The values in the table below are the effective hole mass and effective electron mass of 10 crystals of two elements, calculated with LDA using PySCF 2.15.1. The crystal structures themselves had been relaxed beforehand with PBEsol.

```
crystal,structure,hole mass (mₑ),electron mass (mₑ)
BP,zinc blende,0.287,0.30
AlP,zinc blende,0.335,0.31
ZnS,wurtzite,0.409,0.16
SiC7,P-43m,0.417,0.42
GaN,wurtzite,0.464,0.17
Si3C5,P-43m,0.481,0.57
Cs2Te3,Cmc2_1,0.525,0.69
RbBr,rock salt,1.249,0.35
CaF2,fluorite,1.870,0.54
Cs2S3,Cmc2_1,2.857,0.63
```

The effective hole mass follows the effective electron mass fairly well, in the sense that crystals whose effective electron mass is larger mostly have a larger effective hole mass too. An example that does not follow the pattern is BP, whose effective electron mass of 0.30 mₑ exceeds the 0.16 mₑ of ZnS, while the effective hole mass of BP (0.287 mₑ) is smaller than that of ZnS (0.409 mₑ). Of all the crystals in the table, Cs2Te3 has the largest effective electron mass, at 0.69 mₑ, while ZnS has the smallest, at 0.16 mₑ.